**Band gaps for a set of crystals that contain germanium**

This section collects band gaps for 9 crystals that contain germanium. The values are results of LDA (VWN) calculations carried out with FLEUR. These calculations start from structures that had previously been relaxed with rVV10. Unlike the other columns, the mean atomic mass is taken from the formula and not from the calculations.

| crystal | structure | band gap (eV) | mean atomic mass (u) |
|---|---|---|---|
| GeO | P4/nmm | 1.00 | 44.31 |
| Lu2Ge2O5 | P-3m1 | 0.73 | 63.91 |
| Ge4TeSeS2 | Pm | 0.77 | 70.15 |
| Ga3Ge2 | R-3m | 0.00 | 70.89 |
| Ge2TeS | Pmc2_1 | 0.83 | 76.23 |
| Sc2GeTe4 | R-3m | 0.68 | 96.13 |
| Ga2Ge2Te5 | P-3m1 | 0.00 | 102.52 |
| Ga2GeTe4 | R-3m | 0.00 | 103.21 |
| In2GeSb2Te7 | P3m1 | 0.00 | 119.92 |

When the crystals are compared pairwise, the one with the larger band gap mostly has the lower mean atomic mass. Not every pair follows the rule. For Ge2TeS the band gap is 0.83 eV and for Lu2Ge2O5 it is 0.73 eV, yet the mean atomic mass of Ge2TeS (76.23 u) is higher than that of Lu2Ge2O5 (63.91 u). A further exception appears for Sc2GeTe4 and Ga3Ge2. Here Sc2GeTe4 has a larger band gap, 0.68 eV compared with 0.00 eV, but a mean atomic mass that is higher, 96.13 u compared with 70.89 u. The mean band gap is 0.67 eV for the crystals outside the group of 3 that contain gallium, and 0.00 eV within that group.